Calculated net spin moment per atom and maximum atomic orbital moment of crystals of space group I4/m

Using VASP with r2SCAN+SOC, the net spin moment per atom and maximum atomic orbital moment were calculated for 6 crystals of space group I4/m, and the results are collected below. The structures used here are those obtained from an earlier relaxation with r2SCAN. Mean atomic mass is included as a quantity fixed by the formula, independent of the calculations.

| crystal | net moment per atom (μB) | mean atomic mass (u) | max. orbital moment of an atom (μB) |
|---|---|---|---|
| Sr2CaRuO6 | 0.199 | 41.24 | 0.030 |
| CrPd4 | 0.707 | 95.54 | 0.032 |
| Co4W | 1.062 | 83.91 | 0.063 |
| Sr2LiRuO6 | 0.099 | 37.92 | 0.075 |
| Sr2ZrRuO6 | 0.199 | 46.35 | 0.076 |
| Ca2LiRuO6 | 0.099 | 28.42 | 0.082 |

In general, the net spin moment per atom is larger where the mean atomic mass is higher, although the trend is not strict. The tendency does not hold for CrPd4 and Co4W. Although CrPd4 has a higher mean atomic mass (95.54 u, against 83.91 u for Co4W), its net spin moment per atom of 0.707 μB is smaller than the 1.062 μB of Co4W. Of the crystals listed, 3 contain strontium. Their mean net spin moment per atom is 0.166 μB, while that of the others is 0.623 μB.